### Calculated band gap on the k-point mesh, formation energy, volume per atom and net spin moment per atom of crystals that contain lithium

The table collects PBE+U results from VASP for the band gap on the k-point mesh, formation energy, volume per atom and net spin moment per atom of 8 crystals that contain lithium. Zero stands for any gap under 0.1 eV.

| crystal | gap on the k-point mesh (eV) | formation energy (eV/atom) | volume per atom (Å³) | net moment per atom (μB) |
|---|---|---|---|---|
| Li2GaCoF7 (Imma) | 3.32 | −2.815 | 12.06 | 0.27 |
| Li2EuGaF7 (Imma) | 2.07 | −3.317 | 12.72 | 0.64 |
| LiMnPdF6 (P4_2nm) | 0.40 | −2.421 | 12.53 | 0.44 |
| LiMn5F12 (Cmmm) | 0.00 | −2.948 | 12.96 | 1.33 |
| Li8Eu7Sn10 (Cmmm) | 0.00 | −0.522 | 27.12 | 2.02 |
| LiNiAg2O3 (P1) | 0.00 | −0.823 | 13.41 | 0.14 |
| Li4Eu7Hg4Ge10 (Cmmm) | 0.00 | −0.493 | 23.68 | 1.98 |
| Ca2Li5Eu2As5 (Cmcm) | 0.00 | −0.854 | 22.03 | 1.00 |

In most cases, the crystal with the larger volume per atom also has the larger net spin moment per atom. LiNiAg2O3 departs from this trend: its volume per atom is larger than that of Li2EuGaF7 (13.41 Å³ against 12.72 Å³), yet its net spin moment per atom is smaller (0.14 μB against 0.64 μB). With 2.02 μB, Li8Eu7Sn10 tops the table in net spin moment per atom, and LiNiAg2O3 comes last with 0.14 μB.

These calculations do not establish that every crystal listed can be synthesised. Some are known only as theoretical structures.